### Computed band gaps for crystals that contain tellurium

What follows are the calculated band gaps of 17 crystals that contain tellurium. The method was PBE0, and the program was VASP 6.6.1. These calculations start from structures relaxed with PBEsol. The calculations did not produce the mean atomic mass. It follows from the formula of each crystal.

| crystal | structure | mean atomic mass (u) | band gap (eV) |
|---|---|---|---|
| Zn4TeSeS2 | P3m1 | 66.5 | 1.998 |
| B2Te5 | I4/m | 94.2 | 1.752 |
| TlBiTe2 | R-3m | 167.1 | 1.051 |
| Ca2TeSe | P4/mmm | 71.7 | 3.210 |
| ZnCdTe2 | P3m1 | 108.2 | 2.348 |
| K3TeF | Pm-3m | 52.8 | 4.153 |
| Mg2TeS | P3m1 | 52.1 | 3.041 |
| MgHgTe2 | P6_3mc | 120.0 | 1.657 |
| Pb2TeSe | C2/m | 155.2 | 1.331 |
| Cs3TeH | Pm-3m | 105.5 | 3.863 |
| Zn3CdHg2Te3Se3 | P31m | 110.8 | 1.161 |
| HgPbTe2 | P6_3mc | 165.7 | 1.515 |
| Ta2Te2Se9 | Fdd2 | 102.1 | 1.544 |
| BeCdTeSe | P3m1 | 82.0 | 2.897 |
| Mg4Te2SeS | Amm2 | 57.9 | 3.347 |
| GaCuTe2 | I-42d | 97.1 | 1.928 |
| Zn6Te3Se2S | P31m | 80.4 | 2.156 |

The band gap spans a range from 1.051 eV for TlBiTe2 to 4.153 eV for K3TeF. There is a clear tendency here. The mean atomic mass is usually lower when the band gap is larger. Cs3TeH and Zn4TeSeS2 break the pattern. The band gap of Cs3TeH, 3.863 eV, is larger than the 1.998 eV of Zn4TeSeS2. Even so, its mean atomic mass is higher: 105.5 u against 66.5 u. On average, the band gap is 1.444 eV for the 3 crystals that contain mercury. For the rest, it is 2.473 eV. Calculations like these cannot tell whether every one of these crystals can actually be made. Some of them exist only on paper.